For 8 crystals that contain tungsten, the Fermi velocity, density and maximum zone-centre phonon frequency without LO shift given below were calculated with PBEsol using VASP.

```
crystal,mean Fermi velocity (×10⁵ m/s),density (g/cm³),"max. phonon at Γ, no LO shift (cm⁻¹)"
PtW (Pmma),4.0,20.88,187
NbW3 (Cmmm),7.5,16.64,232
CoNiIrW (Pmmm),2.5,16.44,246
PtWSi (half-Heusler),2.9,13.30,256
TiV2W (Heusler),3.8,9.66,263
WSiGe2 (P-4m2),3.1,6.77,321
WSi2 (P4/mmm),3.6,8.46,481
CrWCN (P3m1),3.5,11.86,726
```

Among these crystals the maximum zone-centre phonon frequency without LO shift is highest for CrWCN (726 cm⁻¹) and lowest for PtW (187 cm⁻¹). The maximum zone-centre phonon frequency without LO shift broadly runs against the density: crystals whose density is higher mostly have a lower maximum zone-centre phonon frequency without LO shift. The tendency does not hold for CrWCN and WSiGe2: the density of CrWCN is higher (11.86 g/cm³ against 6.77 g/cm³), while its maximum zone-centre phonon frequency without LO shift is higher (726 cm⁻¹ against 321 cm⁻¹).